The table below holds calculated values of change in volume per atom and density of states near the Fermi level for 20 point defects in crystals that contain tantalum. All of them come from PBEsol runs in the unnamed code.

```
crystal     crystal structure                      defect  change in volume (%)  DOS within 0.4 eV of the Fermi level (states/eV per atom)
Zr3TaC4                 Pm-3m  Nb-doped, cell of 32 atoms                  -0.9                                                      0.255
HfTa4C5                  R-3m                        5% N                  -0.1                                                      0.272
TiTaSi4                  F222  In-doped, cell of 36 atoms                   1.9                                                      0.273
TaSi2                  P6_222                    16.7% Hf                   1.5                                                      0.274
TaC                 rock salt                     3.7% Al                  -0.4                                                      0.293
TiTaC2                   R-3m   W-doped, cell of 32 atoms                  -0.5                                                      0.299
HfTaNb4N6                Amm2   C-doped, cell of 24 atoms                   0.4                                                      0.300
ZrHf2Ta3N6               P3m1   O-doped, cell of 48 atoms                   0.1                                                      0.302
Ta2WMoP4                 Amm2  As-doped, cell of 24 atoms                   0.9                                                      0.337
Ti3TaSi8                   Cm  Zr-doped, cell of 24 atoms                   2.0                                                      0.339
TiTa2Nb2N5               C2/m                       10% O                   0.6                                                      0.361
Ti4TaAl2C3                R3m  Cl-doped, cell of 40 atoms                   1.1                                                      0.375
TaPd3                  I4/mmm  Ag-doped, cell of 36 atoms                   0.3                                                      0.396
Ta3Nb2VC3                P3m1  Ti-doped, cell of 36 atoms                  -0.4                                                      0.454
Ta2Ni3                 P4/nmm  Hf-doped, cell of 40 atoms                   0.5                                                      0.509
Zr5TaGe4                 P4/m  Sb-doped, cell of 30 atoms                   1.4                                                      0.608
Ta2F                     Fmmm   C-doped, cell of 36 atoms                  -0.2                                                      0.677
Ti3Ta2Si3                Ama2                    12.5% Sc                   0.9                                                      0.704
TaCo3              Cu3Au type                       25% W                  -0.9                                                      0.972
TaV2              cubic Laves                    12.5% Sc                   1.0                                                      1.438
```

The change in volume per atom and the density of states near the Fermi level show no clear relation in this table.